Crystals that contain sulfur and their band gap, c-axis lattice thermal conductivity at 300 K, volume per atom and density

Below are 11 crystals that contain sulfur. We calculated their band gap, c-axis lattice thermal conductivity at 300 K, volume per atom and density with r2SCAN, using VASP.

```
crystal	band gap (eV)	c-axis lattice thermal conductivity at 300 K (W/(m K))	volume per atom (Å³)	density (g/cm³)
K6SeS2 (I4/mmm)	2.65	2.0	35.2	1.98
Cd2TeS (P-4m2)	0.92	3.9	30.1	5.30
Cd3TeS2 (I-4m2)	0.99	3.5	28.4	5.15
GaAsS4 (I-4)	2.14	7.0	24.1	3.13
MgS (P4_2/mnm)	4.08	25.0	23.5	1.99
MgZnHgS3 (P3m1)	1.28	1.1	22.6	4.72
ZnHgS2 (P-4m2)	0.91	1.5	22.6	6.06
MgZn2S3 (R3m)	2.98	12.2	20.5	3.38
ZnBeHgS3 (P3m1)	1.32	0.9	19.7	5.22
Zn2BeS3 (R3m)	3.44	15.8	17.8	3.66
Be2SeS (I-42d)	3.28	60.6	15.8	3.39
```

Compare the c-axis lattice thermal conductivity at 300 K and band gap columns. Mostly, where the c-axis lattice thermal conductivity at 300 K is higher, the band gap is larger too. Compare Cd2TeS (c-axis lattice thermal conductivity at 300 K 3.9 W/(m K), band gap 0.92 eV) with ZnBeHgS3 (c-axis lattice thermal conductivity at 300 K 0.9 W/(m K), band gap 1.32 eV). Cd2TeS has the higher c-axis lattice thermal conductivity at 300 K, yet the smaller band gap. Of all crystals in the table, Be2SeS has the highest c-axis lattice thermal conductivity at 300 K (60.6 W/(m K)). ZnBeHgS3 has the lowest c-axis lattice thermal conductivity at 300 K (0.9 W/(m K)). Group the crystals by whether they contain beryllium. The 3 that do have a mean c-axis lattice thermal conductivity at 300 K of 25.8 W/(m K). Those that do not have a mean of 7.0 W/(m K).